For 17 point defects in crystals that contain molybdenum, the change in volume per atom and distance to the site's neighbours were computed with SevenNet-l3i5+D3(BJ) using SevenNet, and the results are collected in the following table.

| crystal | crystal structure | defect | change in volume (%) | mean distance to neighbours (Å) |
|---|---|---|---|---|
| MoSe2 | P6_3/mmc | 25% Ca | 6.913 | 2.8996 |
| WMoTeSe3 | P3m1 | Bi-doped, cell of 24 atoms | 3.170 | 2.8114 |
| Mo4Te4Se3S | P3m1 | I-doped, cell of 36 atoms | 0.732 | 2.7270 |
| WMoSe4 | P-6m2 | Sb-doped, cell of 24 atoms | 1.752 | 2.7139 |
| W2Mo2Se3S5 | P3m1 | Sb-doped, cell of 36 atoms | 1.788 | 2.6953 |
| Mo2TeSe3 | P-3m1 | Br-doped, cell of 36 atoms | -0.351 | 2.5851 |
| MoSnS4 | P-6m2 | 11.1% In | 0.185 | 2.5826 |
| MoS2 | R3m | In-doped, cell of 36 atoms | 1.613 | 2.5696 |
| WMo3Se4S4 | R3m | Br-doped, cell of 24 atoms | 1.174 | 2.5630 |
| WMo3Se5S3 | P3m1 | 20% As | -0.998 | 2.5579 |
| Mo2Te3Se | P3m1 | As-doped, cell of 24 atoms | -0.694 | 2.5500 |
| WMoSe2S2 | P3m1 | Nb-doped, cell of 24 atoms | 0.627 | 2.5083 |
| Mo4TeS7 | Pm | 25% Re | 0.390 | 2.4851 |
| WMo3S8 | Imm2 | Nb-doped, cell of 24 atoms | 0.546 | 2.4427 |
| W2Mo2Se7S | Pm | P-doped, cell of 24 atoms | -0.591 | 2.4190 |
| W3MoS8 | P-6m2 | V-doped, cell of 48 atoms | -0.192 | 2.3516 |
| WMoS4 | R3m | Cr-doped, cell of 24 atoms | -1.017 | 2.3250 |

When the crystals are compared in pairs, the one with the larger distance to the site's neighbours usually also has the larger change in volume per atom. A counterexample is Br-doped Mo2TeSe3, whose distance to the site's neighbours (2.5851 Å) is larger than that of Nb-doped WMoSe2S2 (2.5083 Å) but whose change in volume per atom (-0.351 %) is smaller than the value for Nb-doped WMoSe2S2 (0.627 %). The mean change in volume per atom is 0.355 % among the 12 crystals that contain sulfur and 2.158 % among those that do not. Of the crystals listed, MoSe2 with 25% Ca has the largest change in volume per atom, 6.913 %, and Cr-doped WMoS4 has the smallest change in volume per atom, -1.017 %.